Mean nearest-neighbour distance and density computed for crystals of space group Cmce

This file covers 11 crystals of space group Cmce. Their mean nearest-neighbour distance and density are results of calculations with PBEsol in VASP 6.6.1, not measured values. Mean atomic masses are derived from the formulas and do not depend on the calculations.

| crystal | mean nearest-neighbour distance (Å) | density (g/cm³) | mean atomic mass (u) |
|---|---|---|---|
| YBi2 | 3.1393 | 9.6 | 168.96 |
| YSn2 | 3.0712 | 7.0 | 108.78 |
| Ag2Te | 2.8406 | 8.4 | 114.45 |
| Ag3AuSn4 | 2.8077 | 9.2 | 124.43 |
| Ba4SO3 | 2.6570 | 5.7 | 78.67 |
| Sb2S | 2.6425 | 6.2 | 91.86 |
| Rb2CuCl4 | 2.5835 | 3.3 | 53.75 |
| La2CuO4 | 2.1370 | 7.2 | 57.91 |
| MoBi2O6 | 2.0498 | 8.5 | 67.77 |
| InCu3O2 | 1.9317 | 6.0 | 56.24 |
| SiO2 | 1.6118 | 1.9 | 20.03 |

- Values of the mean nearest-neighbour distance lie between 1.6118 Å, for SiO2, and 3.1393 Å, for YBi2.
- In general, a higher mean atomic mass is accompanied by a larger mean nearest-neighbour distance, with some exceptions.
- The tendency does not hold for Ag3AuSn4 and YSn2. Although the mean atomic mass of Ag3AuSn4 is higher (124.43 u compared with 108.78 u), its mean nearest-neighbour distance, 2.8077 Å, is smaller than that of YSn2, 3.0712 Å.